**Calculated effective electron mass and minimum direct gap of crystals that contain oxygen**

Below are 7 crystals that contain oxygen with their effective electron mass and minimum direct gap, calculated with PBE+D3 using CP2K. Relaxation of the structures was done separately, with r2SCAN. The mean atomic mass comes straight from the formula, not from the calculations.

```json
[
  {"crystal": "K2CO3 (C2/c)", "mean atomic mass (u)": 23.03, "electron mass (mₑ)": 0.60, "minimum direct gap (eV)": 4.1},
  {"crystal": "MgZnAl4O8 (Cm)", "mean atomic mass (u)": 23.26, "electron mass (mₑ)": 0.36, "minimum direct gap (eV)": 3.4},
  {"crystal": "SiGeO4 (P2_1/c)", "mean atomic mass (u)": 27.45, "electron mass (mₑ)": 0.36, "minimum direct gap (eV)": 3.0},
  {"crystal": "SrAl2SnO6 (I-42m)", "mean atomic mass (u)": 35.63, "electron mass (mₑ)": 0.33, "minimum direct gap (eV)": 1.0},
  {"crystal": "K2TeOF4 (Cmcm)", "mean atomic mass (u)": 37.22, "electron mass (mₑ)": 1.52, "minimum direct gap (eV)": 4.8},
  {"crystal": "LaHO2 (P2_1/m)", "mean atomic mass (u)": 42.98, "electron mass (mₑ)": 0.50, "minimum direct gap (eV)": 4.3},
  {"crystal": "CsRbO2 (Imm2)", "mean atomic mass (u)": 62.59, "electron mass (mₑ)": 0.60, "minimum direct gap (eV)": 1.9}
]
```

- The range of effective electron mass runs from 0.33 mₑ for SrAl2SnO6 up to 1.52 mₑ for K2TeOF4.
- As a rule, a larger effective electron mass comes with a larger minimum direct gap here, with some exceptions.
- CsRbO2 and MgZnAl4O8 are an exception. CsRbO2 has a larger effective electron mass than MgZnAl4O8 (0.60 mₑ and 0.36 mₑ), but a smaller minimum direct gap (1.9 eV and 3.4 eV).